# Calculated density, shear modulus, Debye temperature and longitudinal speed of sound of crystals that contain tin

For 7 crystals that contain tin we calculated the density, shear modulus, Debye temperature and longitudinal speed of sound with PBEsol, using SIESTA. The results are collected in the table below.

| crystal | density (g/cm³) | shear modulus (GPa) | elastic Debye temperature (K) | longitudinal speed of sound (km/s) |
|---|---|---|---|---|
| SnP (I4mm) | 5.65 | 37.59 | 304 | 4.492 |
| GeSnO4 (Cmmm) | 6.43 | 55.14 | 443 | 6.459 |
| HfSnS4 (Imma) | 5.18 | 26.72 | 265 | 3.867 |
| Cd2SnS3 (P-3m1) | 5.74 | 32.88 | 288 | 4.564 |
| SnPb2Se3 (P-3m1) | 7.50 | 31.28 | 221 | 3.572 |
| InNiSn (half-Heusler) | 8.31 | 44.24 | 285 | 4.336 |
| MgSnAs2 (I-42d) | 4.35 | 21.35 | 243 | 4.269 |

Broadly speaking, the shear modulus follows the density: where one is higher, the other is usually higher. SnPb2Se3 and SnP depart from this pattern: with 7.50 g/cm³ against 5.65 g/cm³, SnPb2Se3 has the higher density, yet its shear modulus of 31.28 GPa is lower than the 37.59 GPa found for SnP.